This table collects surface energy, density of states near the Fermi level, work function and mean nearest-neighbour distance for 12 films with (111) faces, each calculated with PBE in GPAW.

```json
[
  {"crystal": "Pd(111)", "crystal structure": "fcc", "film": "13.4 Å", "surface energy (J/m²)": 1.40, "DOS within 0.2 eV of the Fermi level (states/eV per atom)": 2.32, "work function (eV)": 5.249, "mean nearest-neighbour distance (Å)": 2.782},
  {"crystal": "Au(111)", "crystal structure": "fcc", "film": "12.0 Å", "surface energy (J/m²)": 0.68, "DOS within 0.2 eV of the Fermi level (states/eV per atom)": 0.31, "work function (eV)": 5.201, "mean nearest-neighbour distance (Å)": 2.951},
  {"crystal": "Ni(111)", "crystal structure": "fcc", "film": "4.1 Å", "surface energy (J/m²)": 1.91, "DOS within 0.2 eV of the Fermi level (states/eV per atom)": 1.89, "work function (eV)": 5.044, "mean nearest-neighbour distance (Å)": 2.444},
  {"crystal": "Co(111)", "crystal structure": "fcc", "film": "14.2 Å", "surface energy (J/m²)": 2.10, "DOS within 0.2 eV of the Fermi level (states/eV per atom)": 1.10, "work function (eV)": 5.014, "mean nearest-neighbour distance (Å)": 2.461},
  {"crystal": "Cu(111)", "crystal structure": "fcc", "film": "12.6 Å", "surface energy (J/m²)": 1.27, "DOS within 0.2 eV of the Fermi level (states/eV per atom)": 0.32, "work function (eV)": 4.776, "mean nearest-neighbour distance (Å)": 2.563},
  {"crystal": "NiSi2(111)", "crystal structure": "fluorite", "film": "9.4 Å", "surface energy (J/m²)": 0.99, "DOS within 0.2 eV of the Fermi level (states/eV per atom)": 0.34, "work function (eV)": 4.506, "mean nearest-neighbour distance (Å)": 2.332},
  {"crystal": "PtSn2(111)", "crystal structure": "fluorite", "film": "7.6 Å", "surface energy (J/m²)": 0.48, "DOS within 0.2 eV of the Fermi level (states/eV per atom)": 0.53, "work function (eV)": 4.240, "mean nearest-neighbour distance (Å)": 2.805},
  {"crystal": "LuGa3(111)", "crystal structure": "Cu3Au type", "film": "7.3 Å", "surface energy (J/m²)": 0.95, "DOS within 0.2 eV of the Fermi level (states/eV per atom)": 0.53, "work function (eV)": 4.053, "mean nearest-neighbour distance (Å)": 2.898},
  {"crystal": "In2Pt(111)", "crystal structure": "antifluorite", "film": "18.7 Å", "surface energy (J/m²)": 0.72, "DOS within 0.2 eV of the Fermi level (states/eV per atom)": 0.45, "work function (eV)": 4.042, "mean nearest-neighbour distance (Å)": 2.792},
  {"crystal": "Al(111)", "crystal structure": "fcc", "film": "9.3 Å", "surface energy (J/m²)": 0.85, "DOS within 0.2 eV of the Fermi level (states/eV per atom)": 0.49, "work function (eV)": 4.032, "mean nearest-neighbour distance (Å)": 2.853},
  {"crystal": "Fe(111)", "crystal structure": "bcc", "film": "6.5 Å", "surface energy (J/m²)": 2.76, "DOS within 0.2 eV of the Fermi level (states/eV per atom)": 1.14, "work function (eV)": 3.951, "mean nearest-neighbour distance (Å)": 2.402},
  {"crystal": "K(111)", "crystal structure": "bcc", "film": "13.6 Å", "surface energy (J/m²)": 0.14, "DOS within 0.2 eV of the Fermi level (states/eV per atom)": 0.93, "work function (eV)": 2.194, "mean nearest-neighbour distance (Å)": 4.454}
]
```

As a rule, the entries with a higher surface energy are those with a smaller mean nearest-neighbour distance. Compare Co(111) with NiSi2(111). Co(111) has the higher surface energy, 2.10 J/m² against 0.99 J/m², and still its mean nearest-neighbour distance of 2.461 Å is larger than the 2.332 Å of NiSi2(111).